## Point defects in crystals that contain aluminium: outward shift of the neighbours, maximum shift of a host atom, maximum atomic spin moment and defect formation energy

The following table collects calculated outward shift of the neighbours, maximum shift of a host atom, maximum atomic spin moment and defect formation energy for 9 point defects in crystals that contain aluminium. We obtain them with PBE in Quantum ESPRESSO.

```
crystal    crystal structure                                                                              defect  mean outward shift of neighbours (Å)  max. shift of a host atom (Å)  max. spin moment of an atom (μB)  defect formation energy (eV)
ScAl5N6                   R3                                          Al vacancy (site 2 of 3), cell of 23 atoms                                   0.3                            0.3                             0.526                          8.69
Al2CS                    R3m  Al vacancy (3-fold site), −2% biaxial strain in the (0001) plane, cell of 27 atoms                                   0.2                            0.2                             0.176                          5.86
La2CrAlO6                R-3                                                        Al vacancy, cell of 39 atoms                                   0.2                            0.2                             2.071                          6.54
ScAlGa2O6                 Cm                                          Ga vacancy (site 2 of 2), cell of 29 atoms                                   0.2                            0.3                             0.523                          8.47
AlIn3O6                   R3                                          In vacancy (site 2 of 3), cell of 39 atoms                                   0.2                            0.3                             0.414                          7.38
Al2SiO5                 Pnma                                          Al vacancy (4-fold site), cell of 31 atoms                                   0.1                            0.3                             0.609                         12.33
AlB2N3                Cmc2_1                                                        Al vacancy, cell of 47 atoms                                   0.1                            0.2                             0.334                          5.80
NaAlO2                  R-3m              Na vacancy, +1.2% biaxial strain in the (0001) plane, cell of 27 atoms                                   0.0                            0.1                             0.095                          3.40
GaAlN2                  P3m1                                 N vacancy (next to 3 Al and 1 Ga), cell of 35 atoms                                   0.0                            0.1                             0.064                          5.18
```

In most cases, a crystal with a larger maximum atomic spin moment also shows a higher defect formation energy. The tendency does not hold for the Al vacancy in La2CrAlO6 and the Al vacancy in ScAl5N6. Although the Al vacancy in La2CrAlO6 has a larger maximum atomic spin moment (2.071 μB against 0.526 μB), its defect formation energy is lower than that of the Al vacancy in ScAl5N6 (6.54 eV against 8.69 eV). The smallest maximum atomic spin moment belongs to the N vacancy in GaAlN2 (0.064 μB), the largest maximum atomic spin moment to the Al vacancy in La2CrAlO6 (2.071 μB). The defect energies refer to neutral defects, with atoms exchanged with the pure elements.